**Calculated surface energy and mean nearest-neighbour distance for films that contain tantalum**

For 13 films that contain tantalum, I calculated surface energy and mean nearest-neighbour distance with SevenNet-l3i5 in SevenNet, and the table collects them.

```
crystal         crystal structure    film  surface energy (J/m²)  mean nearest-neighbour distance (Å)
TaNbC2(010)                  C2/m   4.7 Å                   2.86                                 2.18
Ta2MoCN2(010)                Amm2  13.6 Å                   2.59                                 2.04
TaVN2(100)                   Imm2   8.5 Å                   2.52                                 2.06
Ta3CN2(010)                  Amm2   9.1 Å                   2.47                                 2.05
TaNb4Mo5(110)              P4/mmm   9.0 Å                   2.26                                 2.72
TaMo4(010)                   Fmmm   4.5 Å                   2.05                                 2.66
TaAl(110)                  P4/mmm  11.9 Å                   2.00                                 2.84
TaNb3N4(11-20)              P-6m2   7.4 Å                   1.86                                 2.13
Ta3Si5Ge(001)                  C2  13.2 Å                   1.70                                 2.61
LiTaO3(11-20)                 R3c  10.4 Å                   1.12                                 1.91
ZrTa(010)                    Cmmm  11.9 Å                   1.09                                 2.86
TaWN2(11-20)                 P3m1   9.1 Å                   0.88                                 1.98
TaInSe2(11-20)              P-6m2   5.1 Å                   0.66                                 2.69
```

No clear trend links mean nearest-neighbour distance to surface energy in this set. If you take the 3 crystals that contain carbon, their surface energy averages 2.64 J/m², while the rest come to 1.61 J/m². The highest surface energy in the table belongs to TaNbC2(010) at 2.86 J/m², and the lowest to TaInSe2(11-20) at 0.66 J/m².